Crystals of space group P6_3: density and band gap

The density and band gap of 9 crystals of space group P6_3 are given in the table. All of them were obtained from calculations with PBE in VASP. The band gaps from PBE usually fall below measured values. The volumes from PBE are usually a little larger than measured, which puts the densities a little too low.

| crystal | density (g/cm³) | band gap (eV) |
|---|---|---|
| KAlSiO4 | 2.503 | 4.501 |
| La3AgSnS7 | 4.988 | 1.963 |
| La3AgGeS7 | 4.848 | 1.995 |
| LiIO3 | 4.333 | 3.624 |
| CsLiSO4 | 3.297 | 5.422 |
| La3AgSiS7 | 4.641 | 1.970 |
| RbAlSiO4 | 3.094 | 4.533 |
| SiGeO4 | 2.677 | 4.191 |
| Si3Sb4 | 4.127 | 0.000 |

CsLiSO4 has the largest band gap in the table, at 5.422 eV. The smallest band gap belongs to Si3Sb4, at 0.000 eV. As a rough guide, the crystals whose density is higher are mostly the ones whose band gap is smaller. Compare La3AgGeS7 with Si3Sb4: the density is 4.848 g/cm³ for La3AgGeS7 and 4.127 g/cm³ for Si3Sb4, so La3AgGeS7 has the higher density. Even so, its band gap of 1.995 eV is larger than the 0.000 eV of Si3Sb4. The 5 crystals that contain oxygen have a mean band gap of 4.454 eV, the others one of 1.482 eV. Do not expect a simple trend in La3AgSiS7 1.970 eV, La3AgGeS7 1.995 eV, La3AgSnS7 1.963 eV: a single element moves down its group, but the band gap neither rises nor falls throughout.